# Table of ionisation energy, minimum direct gap and electron affinity for sheets that contain selenium

The table lists ionisation energy, minimum direct gap and electron affinity for 9 sheets that contain selenium, calculated with HSE06 in VASP. Geometries come from an earlier relaxation with PBE+D3(BJ).

| crystal | form | ionisation energy (eV) | minimum direct gap (eV) | electron affinity (eV) |
|---|---|---|---|---|
| PtSe2 | turned 180°, Se over Se | 5.85 | 1.64 | 4.4 |
| Bi2Sb2Te3Se3 | 2 layers | 5.21 | 0.67 | 4.6 |
| TiSe2 | turned 180°, Se over Se | 6.49 | 1.67 | 5.3 |
| MoSe2 | single layer | 5.73 | 2.14 | 3.6 |
| GaSe | turned 180°, Se over a hollow | 5.88 | 2.37 | 3.6 |
| Bi2Se3 | single layer | 6.37 | 1.80 | 4.9 |
| InSe | turned 180°, Se over a hollow | 6.01 | 1.79 | 4.3 |
| P2Se3 | 2 layers | 5.83 | 2.63 | 3.4 |
| ZrSe2 | 4 layers | 5.95 | 1.79 | 5.1 |

In this table, a larger minimum direct gap usually comes with a smaller electron affinity. The tendency fails for ZrSe2 compared with PtSe2. Its minimum direct gap is larger (1.79 eV against 1.64 eV), but its electron affinity is larger (5.1 eV against 4.4 eV). With almost equal minimum direct gaps, 1.64 eV for PtSe2 and 1.67 eV for TiSe2, the two crystals still differ clearly in electron affinity: 4.4 eV against 5.3 eV. Of all entries, P2Se3 reaches the largest minimum direct gap, 2.63 eV, while Bi2Sb2Te3Se3 has the smallest minimum direct gap, 0.67 eV.